### Calculated defect formation energy, maximum shift of a host atom and outward shift of the neighbours for point defects in crystals that contain scandium

I ran PET-OMat-S calculations in UPET for 9 point defects in crystals that contain scandium, and the table collects the resulting defect formation energy, maximum shift of a host atom and outward shift of the neighbours.

| crystal | crystal structure | defect | defect formation energy (eV) | max. shift of a host atom (Å) | mean outward shift of neighbours (Å) |
|---|---|---|---|---|---|
| Sc2Ni2BiSb | R3m | Sb-on-Sc antisite (10-fold site), cell of 24 atoms | 2.95 | 0.073 | 0.0 |
| ScGaN2 | R-3m | Sc-on-Ga antisite, cell of 28 atoms | −3.71 | 0.041 | 0.0 |
| Sc2InN3 | C2/m | N vacancy (next to 2 In and 4 Sc), cell of 35 atoms | 2.43 | 0.212 | 0.0 |
| ScAl3Ga2N6 | Cm | N vacancy (site 3 of 6), cell of 35 atoms | 4.07 | 0.116 | 0.0 |
| Sc4Ir7Si6 | Im-3m | Ir vacancy (6-fold site), cell of 33 atoms | 4.98 | 0.053 | 0.1 |
| LaScAl2O6 | Imm2 | La vacancy, cell of 39 atoms | 12.09 | 0.118 | 0.1 |
| ScGa3O6 | R3 | Ga vacancy (site 3 of 3), cell of 39 atoms | 9.00 | 0.240 | 0.2 |
| ScPtSb | half-Heusler | Pt vacancy, cell of 23 atoms | 2.23 | 0.124 | −0.1 |
| ScAlN2 | C2/m | Sc vacancy, cell of 31 atoms | 8.69 | 0.126 | 0.1 |

Of all the entries, the La vacancy in LaScAl2O6 comes out with the highest defect formation energy (12.09 eV) and the Sc-on-Ga antisite in ScGaN2 with the lowest (−3.71 eV). On the whole, the defect formation energy rises along with the outward shift of the neighbours: where the outward shift of the neighbours is larger, the defect formation energy is usually higher too. An example that does not fit is the Sc-on-Ga antisite in ScGaN2 against the Pt vacancy in ScPtSb: 0.0 Å against −0.1 Å in outward shift of the neighbours, but −3.71 eV against 2.23 eV in defect formation energy, so the defect formation energy of the Sc-on-Ga antisite in ScGaN2 is lower. Among the crystals, 3 contain aluminium. Their average defect formation energy is 8.28 eV, against 2.98 eV for the rest of the table.

Atoms are exchanged with the pure elements in these defect energies, and all defects are neutral.